For 13 crystals that contain silicon we calculated the density of states near the Fermi level and volume per atom with r2SCAN, using VASP, and collected the results in the table below. The column with the mean atomic mass was not calculated. It is simply worked out from the chemical formula.

| crystal | structure | DOS within 0.2 eV of the Fermi level (states/eV per atom) | volume per atom (Å³) | mean atomic mass (u) |
|---|---|---|---|---|
| Si5GePb2 | Cmm2 | 0.0 | 24.7 | 78.43 |
| Si7Sn3 | I-4m2 | 0.1 | 24.0 | 55.27 |
| Co2Pt2SiGe3 | Pm | 0.2 | 14.3 | 94.25 |
| CoPtSi4 | P4/mmm | 0.2 | 14.1 | 61.06 |
| ZrTaVSi6 | P2 | 0.3 | 14.5 | 54.63 |
| Ni2PtIrSi4 | Pm | 0.3 | 13.4 | 77.13 |
| ZrTiVSi6 | P2 | 0.3 | 14.4 | 39.84 |
| HfTiSi2Ge2 | F222 | 0.3 | 15.9 | 71.30 |
| Ta3Si4Ge2 | C2 | 0.3 | 15.0 | 88.94 |
| TiTa2WSi4 | Pmm2 | 0.4 | 15.3 | 88.24 |
| CoIrSi | P6_3/mmc | 0.6 | 11.9 | 93.08 |
| Zr2CoSi2 | C2/m | 0.7 | 15.9 | 59.51 |
| LaNiSi | I4_1md | 0.7 | 20.4 | 75.23 |

Si5GePb2 has the largest volume per atom in the table, at 24.7 Å³. The smallest volume per atom belongs to CoIrSi, at 11.9 Å³. Within this set, there is no clear link between mean atomic mass and volume per atom. A nearly equal mean atomic mass does not mean a similar volume per atom. Si5GePb2 has 78.43 u and 24.7 Å³, Ni2PtIrSi4 has 77.13 u and 13.4 Å³.